### Crystals of space group Pmm2: longitudinal speed of sound, lattice parameter c and transverse speed of sound

Values of longitudinal speed of sound, lattice parameter c and transverse speed of sound were computed with r2SCAN in VASP 6.6.1 for 10 crystals of space group Pmm2. They are listed below.

```
crystal    longitudinal speed of sound (km/s)  c (Å)  transverse speed of sound (km/s)
Hg4Te3S                                 2.797   6.38                               1.3
In4Sb3P                                 3.857   6.38                               2.1
In4BiSbP2                               3.817   6.31                               2.1
Hg4TeSe3                                2.883   6.28                               1.3
Al4Sb3P                                 5.341   5.98                               3.1
MgCdSeS                                 4.442   5.87                               2.1
AlInAsP                                 5.412   5.79                               3.0
TiNbN2                                  8.883   5.07                               5.2
TiMoN2                                  9.537   4.95                               5.8
AlGaPN                                  7.644   4.90                               4.4
```

Crystals with a higher transverse speed of sound mostly also have a higher longitudinal speed of sound. One exception is Al4Sb3P. Its transverse speed of sound is higher than that of AlInAsP (3.1 km/s against 3.0 km/s), but its longitudinal speed of sound, 5.341 km/s, is lower than that of AlInAsP, 5.412 km/s. The calculations say nothing about whether all of these crystals can be made, and some of them exist only on paper.